Calculations with MACE-MPA-0+D3(BJ) in MACE 0.3.16 gave the Young's modulus, mean nearest-neighbour distance, bulk modulus and longitudinal speed of sound shown here. The set covers 11 crystals of two elements.

```
crystal	structure	Young's modulus (GPa)	mean nearest-neighbour distance (Å)	bulk modulus (GPa)	longitudinal speed of sound (km/s)
GaSb	zinc blende	66.21	2.65	54	4.0
AgH	wurtzite	73.51	1.92	99	4.0
GaAs	zinc blende	94.49	2.46	74	4.8
Sn3N4	P6_3/m	99.85	2.04	139	5.7
GaP	zinc blende	102.12	2.36	83	5.7
SnC	zinc blende	135.02	2.17	161	5.7
HfO2	Pca2_1	285.97	2.07	222	5.9
SiO2	P3_121	92.96	1.62	38	6.0
GeC	zinc blende	277.69	1.99	179	7.5
AlP	zinc blende	114.72	2.36	102	8.2
AlN	zinc blende	298.97	1.90	211	10.7
```

In most cases, where the longitudinal speed of sound is higher, the Young's modulus is higher. Compare SiO2 and GaP. SiO2 has the higher longitudinal speed of sound, 6.0 km/s against 5.7 km/s. Its Young's modulus, 92.96 GPa, is still lower than the 102.12 GPa of GaP. One more exception concerns AlP and HfO2. The longitudinal speed of sound is 8.2 km/s for AlP and 5.9 km/s for HfO2, so it is higher for AlP. The Young's modulus is 114.72 GPa for AlP and 285.97 GPa for HfO2. So AlP has the lower Young's modulus here as well. The longitudinal speed of sound hardly separates HfO2 (5.9 km/s) from SiO2 (6.0 km/s). The Young's modulus does, at 285.97 GPa and 92.96 GPa.